For 6 crystals that contain sodium, the volume per atom and band gap were calculated with revPBE+D3, using SIESTA, and the results are collected in the following table.

```
crystal,volume per atom (Å³),band gap (eV)
Na9SbP2 (Immm),22.9,0.6
Na3P (I4/mmm),20.9,0.8
Na2O (antifluorite),14.8,1.9
NaInO2 (R-3m),13.1,2.0
Na2O (Pnma),13.2,2.1
Na2CO3 (C2/m),12.1,4.2
```

Of the crystals listed, Na9SbP2 has the largest volume per atom, 22.9 Å³, and Na2CO3 the smallest, 12.1 Å³. In general, a larger volume per atom goes together with a smaller band gap. Na2O (Pnma) and NaInO2 form an exception: with volume per atom values of 13.2 Å³ and 13.1 Å³, the band gap of Na2O (Pnma) (2.1 eV) is larger than that of NaInO2 (2.0 eV).